# Density of states near the Fermi level, shear modulus and elastic constant C12 of crystals of space group P3m1

We calculated the density of states near the Fermi level, shear modulus and elastic constant C12 of 8 crystals of space group P3m1 with rVV10. The calculations were run in the unnamed plane-wave code. The results are in the table. The mean atomic mass is not a calculated result. It follows from the formula.

```
crystal    DOS within 0.2 eV of the Fermi level (states/eV per atom)  shear modulus (GPa)  mean atomic mass (u)  C12 (GPa)
Pt2TeSe2S                                                        0.3                 29.5                117.96         52
TaMoTe2S2                                                        0.6                 26.5                 99.37         42
WSnSe2S2                                                         0.3                 23.2                 87.44         33
Hf2TeSe2S                                                        0.2                 21.3                112.43         21
V2TeSe2S                                                         0.6                 19.0                 69.91         34
Hf2Te3Se                                                         0.2                 15.3                136.46         32
GePbSe3                                                          0.4                  8.8                103.35         30
SnBiBr                                                           0.4                  4.3                135.86         29
```

Crystals with a higher shear modulus mostly have a higher elastic constant C12 as well. This is a trend, not a strict rule. Hf2TeSe2S does not fit the trend when compared with Hf2Te3Se. It has the higher shear modulus of the two (21.3 GPa and 15.3 GPa). However, its elastic constant C12 is lower (21 GPa and 32 GPa).